**Calculated mean nearest-neighbour distance and band gap of crystals that contain magnesium**

Calculations with PBEsol, run in VASP 6.6.1, supply the mean nearest-neighbour distance and band gap of the 9 crystals that contain magnesium in the table.

| crystal | structure | mean nearest-neighbour distance (Å) | band gap (eV) |
|---|---|---|---|
| MgCd2P2 | P-3m1 | 2.64 | 0.290 |
| Mg3Sb2P4 | P-43m | 2.64 | 0.000 |
| Mg2Ge5SnO8 | Pm | 1.97 | 1.027 |
| Ba2MgInGe2 | Pmm2 | 2.96 | 0.000 |
| Mg3AsP | Cmme | 2.60 | 0.430 |
| MgNb2O6 | P2_12_12 | 1.92 | 2.869 |
| MgWO4 | Cmcm | 1.83 | 4.618 |
| MgAg | P3m1 | 2.88 | 0.000 |
| Mg6CdTe4Se3 | R3m | 2.67 | 1.178 |

A larger band gap usually goes with a smaller mean nearest-neighbour distance, although the trend is not strict. One exception involves Mg6CdTe4Se3 and Mg3AsP. Although Mg6CdTe4Se3 has the larger band gap, with 1.178 eV against 0.430 eV, its mean nearest-neighbour distance of 2.67 Å is larger than that of Mg3AsP, 2.60 Å. Of all entries, Ba2MgInGe2 shows the largest mean nearest-neighbour distance (2.96 Å), while MgWO4 shows the smallest (1.83 Å).